The Fermi velocity and density of states near the Fermi level of crystals with the Heusler structure

The table below lists the calculated Fermi velocity and density of states near the Fermi level of 13 crystals with the Heusler structure, obtained with LAK in VASP. We used crystal structures relaxed earlier with PBE. The mean atomic mass is included for reference. It follows from the formula and is not an outcome of the calculations.

```
crystal	mean Fermi velocity (×10⁵ m/s)	DOS within 0.2 eV of the Fermi level (states/eV per atom)	mean atomic mass (u)
Zn2AgAu	14.707	0.23	108.90
Mg2AgAu	13.105	0.26	88.36
Li2MgSn	8.758	0.21	39.22
LaInAg2	6.793	0.33	117.37
Li2MnSn	6.656	0.32	46.88
MgNi2Sn	6.348	0.51	65.10
MnCo2Ge	5.121	0.38	61.36
MgRh2Sn	4.519	0.38	87.21
MgIr2Sn	3.660	0.38	131.86
MnFe2Ge	2.803	1.03	59.81
Ni2RuSi	1.995	0.95	61.64
Ni2RuGe	1.933	1.04	72.77
Ni2RuSn	1.728	1.02	84.29
```

Of all entries, Zn2AgAu shows the highest Fermi velocity, 14.707 ×10⁵ m/s, and Ni2RuSn the lowest, 1.728 ×10⁵ m/s. Looking down the table, the crystals with a higher density of states near the Fermi level mostly show a lower Fermi velocity. Not every crystal follows this pattern. Compare MgNi2Sn and MgRh2Sn, whose density of states near the Fermi level values are 0.51 states/eV per atom and 0.38 states/eV per atom, respectively. Although the density of states near the Fermi level of MgNi2Sn is higher, its Fermi velocity (6.348 ×10⁵ m/s) is higher than that of MgRh2Sn (4.519 ×10⁵ m/s).